## Crystals that contain carbon: minimum direct gaps

Below are the minimum direct gaps of 17 crystals that contain carbon. They come from r2SCAN calculations in VASP. We used structures relaxed with PBE. The column for mean atomic mass is derived from the formula rather than calculated.

| crystal | mean atomic mass (u) | minimum direct gap (eV) |
|---|---|---|
| Si4GeC5 (R3m) | 25 | 3.5 |
| CaCO3 (Pnma) | 20 | 5.4 |
| Si3CO8 (Fmm2) | 19 | 6.0 |
| Zr2Si3C5 (R3m) | 33 | 0.5 |
| MgAl2C2 (P-3m1) | 20 | 3.4 |
| Al4C3 (R-3m) | 21 | 2.4 |
| Si7PbC8 (P3m1) | 31 | 0.9 |
| PbCO4 (I4_1md) | 47 | 0.3 |
| Rb4AuRhC4 (P-3m1) | 69 | 0.7 |
| Si2SnC3 (P3m1) | 35 | 2.7 |
| HfSiC2 (R3m) | 58 | 1.6 |
| SiC4 (R3m) | 15 | 3.0 |
| Ca4TeCI2 (C2/m) | 69 | 1.3 |
| Si5SnC6 (Pm) | 28 | 1.5 |
| Ag2CO3 (P2_1/m) | 46 | 1.5 |
| KCO2 (Pbam) | 21 | 3.2 |
| SiSnC2 (P-4m2) | 43 | 2.3 |

The mean atomic mass largely runs against the minimum direct gap. Crystals with a larger minimum direct gap mostly show a lower mean atomic mass. HfSiC2 and Zr2Si3C5 go against this trend. The minimum direct gap of HfSiC2 is larger (1.6 eV against 0.5 eV). Yet its mean atomic mass is higher: 58 u against 33 u. Si4GeC5 and SiC4 also break the trend. Si4GeC5 has the larger minimum direct gap (3.5 eV vs. 3.0 eV), yet its mean atomic mass is higher than that of SiC4 (25 u vs. 15 u). For minimum direct gap, Si3CO8 stands at the top with 6.0 eV. PbCO4 stands at the bottom with 0.3 eV.